Calculations with PET-OMat-S in UPET gave mean nearest-neighbour distance, density and c-axis lattice thermal conductivity at 300 K for 9 crystals of space group P-3m1. The table collects the results. No calculation enters the mean atomic mass. It is fixed by the composition.

```
crystal   mean atomic mass (u)  mean nearest-neighbour distance (Å)  density (g/cm³)  c-axis lattice thermal conductivity at 300 K (W/(m K))
K2PdC2                   41.73                               2.1269             2.81                                                      12
MgAl2C2                  20.46                               2.1109             2.94                                                      14
BaCa2As2                 73.47                               3.0670             3.64                                                       2
BaMg2Sb2                 85.89                               3.0419             4.30                                                       4
CaCd2P2                  65.37                               2.7122             4.77                                                       2
Rb2PtC2                  78.01                               2.1883             4.78                                                      14
BaZn2P2                  66.01                               2.6522             4.83                                                       3
SrCd2P2                  74.88                               2.7570             5.10                                                       3
MgPb2Se3                112.60                               2.9488             6.95                                                       1
```

- The 3 crystals that contain carbon have a mean c-axis lattice thermal conductivity at 300 K of 13 W/(m K). For the others the mean is 2 W/(m K).
- The mean nearest-neighbour distance and the c-axis lattice thermal conductivity at 300 K tend to move in opposite directions in this table.
- One exception is BaMg2Sb2. Its mean nearest-neighbour distance of 3.0419 Å exceeds the 2.7122 Å of CaCd2P2. Its c-axis lattice thermal conductivity at 300 K, 4 W/(m K), is nevertheless higher than the 2 W/(m K) of CaCd2P2.